Results for crystals of space group I-4m2: elastic constant C12, Poisson's ratio, transverse speed of sound and volume per atom

Using UPET 0.3.1 at the PET-OMat-S level, we obtain the elastic constant C12, Poisson's ratio, transverse speed of sound and volume per atom of 11 crystals of space group I-4m2, listed in the table.

<table>
<tr><th>crystal</th><th>C12 (GPa)</th><th>Poisson's ratio</th><th>transverse speed of sound (km/s)</th><th>volume per atom (Å³)</th></tr>
<tr><td>In3As2P</td><td>20.4</td><td>0.27</td><td>2.328</td><td>28.6</td></tr>
<tr><td>Hg3SeS2</td><td>24.2</td><td>0.34</td><td>1.482</td><td>28.2</td></tr>
<tr><td>Cd3SeS2</td><td>28.7</td><td>0.35</td><td>1.855</td><td>27.4</td></tr>
<tr><td>MgHg4S5</td><td>28.0</td><td>0.35</td><td>1.650</td><td>26.1</td></tr>
<tr><td>Mg3SeS2</td><td>28.4</td><td>0.34</td><td>2.664</td><td>24.3</td></tr>
<tr><td>MgZn2Se2S</td><td>25.1</td><td>0.31</td><td>2.403</td><td>23.5</td></tr>
<tr><td>Ti4CS</td><td>78.5</td><td>0.33</td><td>3.290</td><td>15.4</td></tr>
<tr><td>CaMnCoP2</td><td>58.7</td><td>0.14</td><td>3.818</td><td>14.8</td></tr>
<tr><td>TiNbCoSi2</td><td>117.2</td><td>0.32</td><td>3.423</td><td>14.5</td></tr>
<tr><td>YCoAgB2</td><td>133.0</td><td>0.29</td><td>3.226</td><td>12.8</td></tr>
<tr><td>FeCoB2</td><td>202.3</td><td>0.27</td><td>4.520</td><td>7.9</td></tr>
</table>

Sorting by transverse speed of sound, we find that the Poisson's ratio mostly falls as the transverse speed of sound rises. A case that does not fit is the comparison of Ti4CS (transverse speed of sound 3.290 km/s, Poisson's ratio 0.33) with In3As2P (transverse speed of sound 2.328 km/s, Poisson's ratio 0.27), where the higher transverse speed of sound is accompanied by a higher Poisson's ratio. For the 6 crystals that contain sulfur, the mean Poisson's ratio is 0.34, compared with 0.26 for the rest.